This page collects 6 crystals of space group Fd-3m that contain oxygen together with their band gap and maximum atomic spin moment, which we calculated with r2SCAN using VASP. The crystal structures used here had been relaxed beforehand with PBEsol. The mean atomic mass is included for reference and is fixed by the formula, not by any calculation.

```
crystal   mean atomic mass (u)  band gap (eV)  max. spin moment of an atom (μB)
Y2Mn2O7                   36.3          1.768                              2.89
Mn2Cd2O7                  40.6          0.000                              2.59
Co3O4                     34.4          1.048                              2.54
Rh3O4                     53.2          0.627                              1.93
Cd2Re2O7                  64.5          0.000                              1.65
RbRe2O6                   61.5          0.000                              1.19
```

Of all the crystals in the table, Y2Mn2O7 has the largest maximum atomic spin moment at 2.89 μB, while RbRe2O6 has the smallest at 1.19 μB. Crystals with a higher mean atomic mass mostly have a smaller maximum atomic spin moment, although the trend is not strict. Y2Mn2O7 and Co3O4 break the pattern: Y2Mn2O7 has the higher mean atomic mass of the two (36.3 u versus 34.4 u), and still its maximum atomic spin moment (2.89 μB) is larger than that of Co3O4 (2.54 μB).